Calculated density of states near the Fermi level and mean nearest-neighbour distance for crystals of two elements

The table covers 8 crystals of two elements. For each one it lists the density of states near the Fermi level and mean nearest-neighbour distance, as calculated in SIESTA with PBE.

\begin{tabular}{lrrr}
\hline
crystal & structure & DOS within 0.2 eV of the Fermi level (states/eV per atom) & mean nearest-neighbour distance (Å) \\
\hline
YPt2 & cubic Laves & 0.57 & 2.875 \\
Li3Ga2 & R-3m & 0.19 & 2.687 \\
CoPt & R-3m & 1.10 & 2.663 \\
NiGe & Pnma & 0.30 & 2.367 \\
LiAl3 & Cu3Au type & 0.32 & 2.849 \\
Pt2Si & I4/mmm & 0.25 & 2.499 \\
TaMo & P4/nmm & 0.61 & 2.776 \\
LaPd3 & Cu3Au type & 0.24 & 2.991 \\
\hline
\end{tabular}

Knowing the mean nearest-neighbour distance of a crystal here tells you little about its density of states near the Fermi level. The mean nearest-neighbour distance hardly differs between Li3Ga2 (2.687 Å) and CoPt (2.663 Å). The density of states near the Fermi level, on the other hand, does: 0.19 states/eV per atom against 1.10 states/eV per atom.